**Calculated volume per atom and maximum atomic spin moment for crystals of space group P2_1/c**

This table gathers calculated volume per atom and maximum atomic spin moment for 7 crystals of space group P2_1/c. The calculations were done in VASP with PBE. Unlike the other columns, the mean atomic mass is not calculated here but taken from the formula.

```
crystal     mean atomic mass (u)  volume per atom (Å³)  max. spin moment of an atom (μB)
Na2CuGe2O6                  31.9                 14.91                              0.58
La2Co3Si2                   73.0                 18.39                              0.28
TiNbO4                      34.1                 10.40                              0.43
BaCoSi                      74.8                 25.12                              0.00
Ba3VP3                      79.4                 29.55                              0.25
LiNiP2                      31.9                 14.10                              0.00
VWO4                        49.8                 11.02                              1.83
```

The volume per atom spans from 10.40 Å³ for TiNbO4 to 29.55 Å³ for Ba3VP3. The mean atomic mass and the volume per atom mostly rise together here. Not every pair fits. VWO4 has a mean atomic mass of 49.8 u and Na2CuGe2O6 one of 31.9 u, so the mean atomic mass of VWO4 is higher, but the volume per atom of VWO4 is smaller: 11.02 Å³, compared with 14.91 Å³ for Na2CuGe2O6. If we split the table, the 3 crystals that contain oxygen come to a mean volume per atom of 12.11 Å³, compared with 21.79 Å³ for the others.